Below are 13 films that contain oxygen. The columns give their minimum direct gap, electron affinity and ionisation energy. These values come from HSE06@PBE calculations in GPAW 26.7.0. A separate relaxation with PBEsol gave the crystal structures.

| crystal | crystal structure | film | minimum direct gap (eV) | electron affinity (eV) | ionisation energy (eV) |
|---|---|---|---|---|---|
| LaYO3(11-20) | P3m1 | 5.7 Å | 4.16 | 1.1 | 5.0 |
| RbNaLi2O2(100) | Pmn2_1 | 5.2 Å | 2.72 | 1.2 | 3.9 |
| Si3GeO8(001) | Immm | 9.1 Å | 4.17 | 4.7 | 8.8 |
| ZrO2(001) | rutile | 8.1 Å | 4.99 | 1.4 | 6.4 |
| MgSnO3(0001) | R-3 | 4.7 Å | 4.86 | 2.2 | 6.9 |
| LiNbO3(0001) | R-3 | 9.5 Å | 6.02 | 1.9 | 7.9 |
| Mg3ZnSnO5(100) | – | 9 Å, Sn at the surface | 2.57 | 4.3 | 6.6 |
| GeTe2O6(010) | P2_1/c | 10.3 Å | 3.97 | 3.9 | 7.9 |
| AlPO4(100) | I-4 | 7.6 Å | 5.60 | 4.2 | 9.8 |
| MgSiO3(100) | C2/m | 15.5 Å | 5.13 | 2.8 | 7.9 |
| HfO2(100) | rutile | 7.2 Å | 5.84 | 3.1 | 8.8 |
| Rh2O3(0001) | R-3c | 9.2 Å | 1.77 | 4.3 | 6.0 |
| AlBiO3(11-20) | R3c | 10.7 Å | 3.42 | 3.5 | 6.8 |

Of all crystals here, LiNbO3(0001) has the largest minimum direct gap. Its value is 6.02 eV. The smallest minimum direct gap is that of Rh2O3(0001), at 1.77 eV. Crystals with a higher ionisation energy mostly have a larger minimum direct gap as well. This is a tendency, not a strict rule. GeTe2O6(010) and ZrO2(001) go against this tendency. GeTe2O6(010) has the higher ionisation energy, 7.9 eV against 6.4 eV. Yet its minimum direct gap is smaller, 3.97 eV against 4.99 eV.